## Table of ionisation energy and minimum direct gap for sheets that contain bismuth

For 15 sheets that contain bismuth, the table gives the ionisation energy and minimum direct gap as calculated with r2SCAN+rVV10 in VASP 6.6.1. Before these calculations, the structures had been relaxed with another method, PBE+D3(BJ).

| crystal | form | ionisation energy (eV) | minimum direct gap (eV) |
|---|---|---|---|
| Bi5SbTe8Se | 2 layers | 5.078 | 0.61 |
| BiSb3Te2Se4 | 2 layers | 5.360 | 0.68 |
| Bi4Te4SeS | 2 layers | 5.285 | 0.76 |
| Bi2Te3 | 2 layers | 5.123 | 0.76 |
| Bi2Te2S | 2 layers | 5.284 | 0.80 |
| Bi2Se2S | parallel, Se over Bi | 5.883 | 0.87 |
| Bi2SbAsTe5Se | single layer | 5.190 | 0.91 |
| Bi2TeSe2 | 2 layers | 5.730 | 0.97 |
| Bi2Sb2Te5Se | single layer | 5.317 | 1.17 |
| Bi2Se3 | single layer | 6.210 | 1.56 |
| BiIO | 3 layers | 6.614 | 2.20 |
| BiSbI6 | 3 layers | 6.327 | 2.43 |
| BiSbBr6 | 3 layers | 6.911 | 2.70 |
| BiI3 | 2 layers | 6.655 | 2.78 |
| LiBiCl4 | 2 layers | 7.748 | 3.50 |

In most cases, a crystal with a higher ionisation energy also has a larger minimum direct gap. BiSb3Te2Se4 goes against this tendency. Its ionisation energy is higher than that of Bi2SbAsTe5Se (5.360 eV against 5.190 eV), yet its minimum direct gap, 0.68 eV, is smaller than the 0.91 eV of Bi2SbAsTe5Se. Of all the crystals listed, LiBiCl4 has the highest ionisation energy (7.748 eV) and Bi5SbTe8Se the lowest (5.078 eV). Averaged over the 8 crystals that contain tellurium, the ionisation energy is 5.296 eV, compared with 6.621 eV for the rest.